**Notes on crystals of three elements: bulk modulus and elastic constant C13**

The table below covers 7 crystals of three elements. Its columns give the bulk modulus and elastic constant C13. None of these values was measured. They come from PET-MAD-S 1.6 calculations in UPET 0.3.1.

```
crystal            bulk modulus (GPa)  C13 (GPa)
TaNb6C7 (R-3m)                    225        174
B4P3N (R3m)                       193         60
TaNbGe2 (P4/mmm)                  148         33
AlIn5P6 (P3m1)                     67         35
Al4SbAs3 (P3m1)                    64         31
Na4LiBr5 (I4/mmm)                  23         11
Rb5ICl4 (P4/mmm)                   13          5
```

The elastic constant C13 spans a range from 5 GPa for Rb5ICl4 to 174 GPa for TaNb6C7. Compare the bulk modulus with the elastic constant C13. On the whole, a higher bulk modulus comes with a higher elastic constant C13. The tendency does not always hold. For TaNbGe2 the bulk modulus is 148 GPa, for AlIn5P6 it is 67 GPa. The elastic constant C13 of TaNbGe2 is 33 GPa, which is lower than the 35 GPa of AlIn5P6.